# Calculated distance to the site's neighbours and change in volume per atom for silicon-doped crystals

In this section we look at 9 silicon-doped crystals, whose distance to the site's neighbours and change in volume per atom were calculated with r2SCAN+D3(BJ) in the unnamed plane-wave code and are given in the table below.

| crystal | crystal structure | defect | mean distance to neighbours (Å) | change in volume (%) |
|---|---|---|---|---|
| GaInF6 | R-3 | Si-doped, cell of 32 atoms | 1.71 | -1.33 |
| HfC | rock salt | Si-doped, cell of 54 atoms | 2.47 | 1.71 |
| Sb2S3 | Pnma | Si-doped, cell of 40 atoms | 2.16 | -0.24 |
| ZnS | P6_3mc | Si-doped, cell of 48 atoms | 2.39 | 0.54 |
| GaIn3Se3S | P3m1 | Si-doped, cell of 32 atoms | 2.44 | 0.01 |
| LaAl3Ag | I4mm | Si-doped, cell of 45 atoms | 2.60 | -0.53 |
| BaHfN2 | P4/nmm | Si-doped, cell of 32 atoms | 2.53 | 4.16 |
| HfS2 | CdI2 type | Si-doped, cell of 27 atoms | 2.74 | -1.62 |
| Al5As2P3 | I-4m2 | Si-doped, cell of 50 atoms | 2.36 | -0.64 |

In the table, Si-doped BaHfN2 has the largest change in volume per atom and Si-doped HfS2 the smallest, with values of 4.16 % and -1.62 % respectively. Within this set of crystals, the distance to the site's neighbours and the change in volume per atom vary without any clear connection between them. If we separate out the 3 crystals that contain hafnium, their mean change in volume per atom comes to 1.42 %, compared with -0.36 % for the others.